# Table of density, lattice parameter c and mean nearest-neighbour distance for crystals of space group C2/m

Density, lattice parameter c and mean nearest-neighbour distance of 9 crystals of space group C2/m, from LDA+U calculations in VASP.

| crystal | density (g/cm³) | c (Å) | mean nearest-neighbour distance (Å) |
|---|---|---|---|
| Sc2Ti2S7 | 2.7 | 6.27 | 2.340 |
| LaAlCu2O4 | 5.6 | 5.89 | 1.865 |
| Al2GaCu3S6 | 3.9 | 7.05 | 2.171 |
| Li2LaAlO4 | 4.1 | 5.79 | 1.883 |
| LaAlAu2O4 | 9.0 | 5.96 | 1.982 |
| Sc2Ti2O7 | 3.5 | 5.18 | 1.881 |
| Sc2Ti2Se7 | 4.3 | 6.54 | 2.465 |
| AlGa2Cu3S6 | 4.2 | 7.07 | 2.172 |
| LaAlAg2O4 | 6.5 | 5.89 | 1.997 |

Mean nearest-neighbour distance is largest for Sc2Ti2Se7 (2.465 Å) and smallest for LaAlCu2O4 (1.865 Å). Mostly, a crystal with a larger mean nearest-neighbour distance also has a larger lattice parameter c. For Sc2Ti2S7 the mean nearest-neighbour distance is larger than for Al2GaCu3S6 (2.340 Å, 2.171 Å), but the lattice parameter c is smaller (6.27 Å, 7.05 Å). The tendency also fails for Sc2Ti2Se7 and AlGa2Cu3S6: with a larger mean nearest-neighbour distance than AlGa2Cu3S6 (2.465 Å against 2.172 Å), Sc2Ti2Se7 still has a smaller lattice parameter c (6.54 Å against 7.07 Å). Mean nearest-neighbour distance goes up and down along LaAlCu2O4 1.865 Å, LaAlAg2O4 1.997 Å, LaAlAu2O4 1.982 Å, where one element moves down its group.

Whether each of these crystals can be made is not shown by such calculations, and some are known only on paper.